We calculated the densities of states near the Fermi level of 10 crystals that contain phosphorus at the r2SCAN level with VASP. The values are listed in the table below. Prior to these calculations, the geometries were optimised with PBEsol. Unlike the other columns, the mean atomic mass is obtained from the formula alone and not from the calculations.

| crystal | DOS within 0.2 eV of the Fermi level (states/eV per atom) | mean atomic mass (u) |
|---|---|---|
| CaMnFeP2 (I-4m2) | 0.80 | 42.56 |
| CdFe4P4S (I4/mmm) | 0.79 | 49.17 |
| V2PNO (P2/m) | 0.75 | 32.57 |
| Co2PI (R-3m) | 0.63 | 68.94 |
| TaWMoP3 (R3) | 0.47 | 92.28 |
| AlGaB2P4 (Pmm2) | 0.27 | 30.28 |
| Bi2Sb2P3Br3 (Cm) | 0.27 | 99.41 |
| KTi2PC (P4mm) | 0.15 | 35.56 |
| BaCuP (P6_3/mmc) | 0.14 | 77.28 |
| AlIn3P2N2 (P3m1) | 0.07 | 57.68 |

Within this set, the mean atomic mass shows no systematic dependence on the density of states near the Fermi level. Across the table, the density of states near the Fermi level is highest for CaMnFeP2 (0.80 states/eV per atom) and lowest for AlIn3P2N2 (0.07 states/eV per atom).